Elastic constant C12, density, elastic constant C33 and elastic constant C11 for a set of crystals of space group P4/mmm

Here 11 crystals of space group P4/mmm are compared by their elastic constant C12, density, elastic constant C33 and elastic constant C11, each value calculated with SevenNet-0 as implemented in SevenNet.

| crystal | C12 (GPa) | density (g/cm³) | C33 (GPa) | C11 (GPa) |
|---|---|---|---|---|
| CoCuW2 | 158.2 | 14.7 | 564 | 407.72 |
| Ta2Ru9W | 253.2 | 13.5 | 316 | 332.73 |
| Cd2Co6CN | 115.3 | 9.0 | 261 | 299.78 |
| Ba3Hf2TaO9 | 91.9 | 8.3 | 297 | 296.16 |
| NbMo3 | 226.6 | 9.6 | 289 | 286.44 |
| Sr2NbSnO6 | 65.1 | 5.7 | 276 | 275.43 |
| Ca2TiNbO6 | 150.5 | 4.2 | 314 | 262.04 |
| Ba2ZrRuO6 | 94.2 | 6.5 | 257 | 254.97 |
| NiAg | 53.6 | 9.7 | 153 | 245.55 |
| NiCu4Ag2Pt | 55.5 | 11.0 | 196 | 209.56 |
| NiCu2Ag | 122.0 | 9.3 | 148 | 176.73 |

Elastic constant C33 and elastic constant C11 tend to move together here, a higher elastic constant C33 mostly coming with a higher elastic constant C11. Ca2TiNbO6 runs against this trend. Its elastic constant C33 is higher than that of Cd2Co6CN (314 GPa against 261 GPa), yet its elastic constant C11 is lower (262.04 GPa against 299.78 GPa). If only the 3 crystals that contain silver are taken, the mean elastic constant C11 is 210.61 GPa. Without them it is 301.91 GPa.